For 8 crystals that contain magnesium, the table gives the volume per atom, density and effective hole mass as calculated in GPAW 26.7.0 at the PBE level.

```
crystal	structure	volume per atom (Å³)	density (g/cm³)	hole mass (mₑ)
MgHfAl2O6	Imm2	9.8	5.952	1.30
MgHfO3	R3m	14.3	5.809	1.75
MgSnO3	R32	11.6	5.459	2.15
MgZn3O4	Amm2	12.9	4.593	0.62
MgZn3Sn2Se3S3	P31m	26.0	4.210	0.51
Mg3HgSe2S2	P3m1	25.9	3.966	0.42
Mg3Zn2CdSe3S3	Cm	24.2	3.706	0.44
SrMgCl4	P4/mmm	25.3	2.777	1.01
```

Compared pair by pair, the crystal whose density is higher usually has the smaller volume per atom. MgZn3Sn2Se3S3 and Mg3Zn2CdSe3S3 go against this tendency. MgZn3Sn2Se3S3 has the higher density (4.210 g/cm³ against 3.706 g/cm³), yet its volume per atom is larger: 26.0 Å³ against 24.2 Å³. The higher density of MgZn3Sn2Se3S3 compared with Mg3Zn2CdSe3S3 comes from its heavier atoms. The mean atomic mass is 65.91 u for MgZn3Sn2Se3S3 and 54.10 u for Mg3Zn2CdSe3S3, and this outweighs the larger volume per atom of MgZn3Sn2Se3S3. Averaged over the 4 crystals that contain oxygen, the density is 5.453 g/cm³. For the rest it is 3.665 g/cm³.

Expect PBE to give slightly larger volumes than measured and, as a result, slightly lower densities.